Computed mean nearest-neighbour distance and minimum direct gap for crystals that contain boron

For 8 crystals that contain boron, the table gives the mean nearest-neighbour distance and minimum direct gap as calculated with r2SCAN in GPAW 26.7.0.

| crystal | mean nearest-neighbour distance (Å) | minimum direct gap (eV) |
|---|---|---|
| B2PN (P3m1) | 1.696 | 1.12 |
| B2AsP (Pm) | 1.993 | 1.44 |
| B2Se3 (P3_121) | 1.942 | 2.05 |
| BaSnB2O6 (R-3) | 1.579 | 4.88 |
| Al2InBP4 (P3m1) | 2.257 | 0.38 |
| SrAl2B2Se7 (R32) | 2.125 | 2.32 |
| MgSnB2O6 (R-3) | 1.519 | 4.88 |
| YGa3B4O12 (R32) | 1.507 | 5.69 |

Of the crystals listed, Al2InBP4 has the largest mean nearest-neighbour distance, at 2.257 Å, and YGa3B4O12 the smallest mean nearest-neighbour distance, at 1.507 Å. On the whole, the mean nearest-neighbour distance falls as the minimum direct gap rises, though not in every case. The tendency does not hold for SrAl2B2Se7 and B2PN: the minimum direct gap of SrAl2B2Se7 is larger (2.32 eV against 1.12 eV), but its mean nearest-neighbour distance, 2.125 Å, is larger than that of B2PN, 1.696 Å.